### Density and volume per atom across crystals of space group R3m

I ran PET-MAD-S 1.6 calculations in UPET on 14 crystals of space group R3m, and the table below collects their density and volume per atom. Mean atomic masses come from the chemical formulas and are not part of the computed results.

```
crystal     density (g/cm³)  volume per atom (Å³)  mean atomic mass (u)
In3Pd3Sn2             8.661                21.597                112.64
CdHg3Te3S             7.120                32.917                141.13
Nb5Ge2SnC2            6.975                17.916                 75.25
PdSnSb2               6.389                30.449                117.16
TiMoSiC               5.940                12.853                 45.98
Cd5Te4Se              5.638                33.915                115.14
AlInSbN               5.343                21.567                 69.39
Si4GeSnN8             5.303                 9.299                 29.70
Al2GaInN4             5.137                11.901                 36.82
GaIn4P5               4.613                24.617                 68.39
Al3GaSbAs3            4.219                24.459                 62.15
Si2C3                 3.183                 9.621                 18.44
NaScNCl               3.059                15.931                 29.35
Na2Li2TeSe            2.966                24.865                 44.41
```

Where the volume per atom is larger, the mean atomic mass is usually higher too. Compare Na2Li2TeSe with Nb5Ge2SnC2: Na2Li2TeSe has the larger volume per atom (24.865 Å³ versus 17.916 Å³), but a mean atomic mass (44.41 u) that is lower than that of Nb5Ge2SnC2 (75.25 u). The volume per atom is largest for Cd5Te4Se and smallest for Si4GeSnN8, at 33.915 Å³ and 9.299 Å³ respectively. Mean volume per atom: 10.591 Å³ for the 3 crystals that contain silicon, 23.649 Å³ for all others. These calculations do not show whether every one of these crystals can be made, and some exist only on paper.